12 boron interstitials. Columns: maximum shift of a host atom and defect formation energy. Values calculated with MACE-MPA-0, run in MACE 0.3.16.

```
crystal       crystal structure                                                                      defect  max. shift of a host atom (Å)  defect formation energy (eV)
Ga2BAs3                    P3m1                                            B interstitial, cell of 25 atoms                           0.74                          1.05
Hf5C2N3                    R-3m                                            B interstitial, cell of 31 atoms                           0.43                          3.33
BaAl9Fe2                 P6/mmm                                            B interstitial, cell of 25 atoms                           0.44                          1.56
Ba2Hg3Pd7O14               C2/m                                            B interstitial, cell of 27 atoms                           1.24                         −2.08
Ni                          fcc                                            B interstitial, cell of 28 atoms                           0.12                          0.19
W2MoN3                    P-6m2    B interstitial, +2% biaxial strain in the (0001) plane, cell of 25 atoms                           1.33                          2.96
MgScB4                     Pmmm                                            B interstitial, cell of 25 atoms                           0.72                          3.38
WMo3N4                    P-6m2                                            B interstitial, cell of 33 atoms                           0.13                          3.57
La4Sb3                    I-43d                                            B interstitial, cell of 29 atoms                           0.36                          1.62
VIr                      P4/mmm  B interstitial, +0.75% biaxial strain in the (001) plane, cell of 33 atoms                           0.20                          0.81
AlPd6BBi                    P-6                                            B interstitial, cell of 28 atoms                           0.83                          0.33
LaB6                      Pm-3m                                            B interstitial, cell of 29 atoms                           0.75                          3.53
```

No clear relation between defect formation energy and maximum shift of a host atom in this table. Range of defect formation energy: from −2.08 eV for the B interstitial in Ba2Hg3Pd7O14 to 3.57 eV for the B interstitial in WMo3N4.

Energies are for neutral defects, with atoms taken from or returned to the pure elements.